Below are calculated values for 9 films with (11-20) faces. The table gives the electron affinity and band gap, computed with SCAN in VASP 6.6.1. The crystal structures were relaxed beforehand with another method, PBEsol.

| crystal | crystal structure | film | electron affinity (eV) | band gap (eV) |
|---|---|---|---|---|
| Ga2CuAgO4(11-20) | P-6m2 | 4.5 Å | 4.2 | 0.6 |
| SnPbTeS(11-20) | R3m | 8.6 Å | 3.6 | 1.0 |
| GaInAs2(11-20) | R3m | 8.3 Å | 3.9 | 1.2 |
| Si5Ge(11-20) | P3m1 | 7.7 Å, H-capped | 3.4 | 1.5 |
| AlIn2AsP2(11-20) | P3m1 | 8.2 Å | 4.0 | 1.5 |
| MgZn2Te3(11-20) | P3m1 | 8.7 Å | 3.2 | 2.4 |
| MgCdS2(11-20) | P3m1 | 8.2 Å | 3.7 | 3.0 |
| AlN(11-20) | wurtzite | 9.4 Å | 2.6 | 3.5 |
| BeO(11-20) | wurtzite | 10.8 Å | 0.9 | 6.8 |

The electron affinity and the band gap tend to move in opposite directions. A larger electron affinity usually comes with a smaller band gap. Compare AlIn2AsP2(11-20) with SnPbTeS(11-20). The electron affinity is 4.0 eV for AlIn2AsP2(11-20) and 3.6 eV for SnPbTeS(11-20). The band gap is 1.5 eV for AlIn2AsP2(11-20) and 1.0 eV for SnPbTeS(11-20), so it is larger for the crystal with the larger electron affinity. Of all crystals in the table, Ga2CuAgO4(11-20) has the largest electron affinity and BeO(11-20) the smallest.